### Table of Fermi velocity and density of states near the Fermi level for crystals that contain cobalt

Calculated with PBE in Elk 10.4.9, the Fermi velocity and density of states near the Fermi level of 10 crystals that contain cobalt are set out below. The structures used had previously been relaxed with PBEsol. The mean atomic mass requires no calculation, being determined by the formula.

| crystal | structure | mean atomic mass (u) | mean Fermi velocity (×10⁵ m/s) | DOS within 0.2 eV of the Fermi level (states/eV per atom) |
|---|---|---|---|---|
| Mn2CoNi | P2/m | 56.9 | 2.0 | 1.513 |
| TaCoSi2 | Pmmm | 74.0 | 3.0 | 0.662 |
| CoGe | CsCl type | 65.8 | 3.3 | 0.683 |
| BeCo | CsCl type | 34.0 | 3.6 | 0.925 |
| CoH | rock salt | 30.0 | 3.6 | 0.608 |
| TaAlCo2 | P4/mmm | 81.4 | 3.8 | 0.689 |
| HfCoSi2 | Pmmm | 73.4 | 4.1 | 0.574 |
| Y2CoAg | P4/mmm | 86.2 | 4.3 | 0.725 |
| CoMo2 | Fmmm | 83.6 | 4.9 | 0.574 |
| CoCuSn2 | P-3m1 | 90.0 | 5.5 | 0.623 |

Where the Fermi velocity is higher, the mean atomic mass is generally higher too. The tendency does not hold for BeCo and TaCoSi2. Here the crystal with the higher Fermi velocity, BeCo (3.6 ×10⁵ m/s against 3.0 ×10⁵ m/s), has the lower mean atomic mass (34.0 u against 74.0 u). The values of Fermi velocity span the interval between Mn2CoNi, with 2.0 ×10⁵ m/s, and CoCuSn2, with 5.5 ×10⁵ m/s.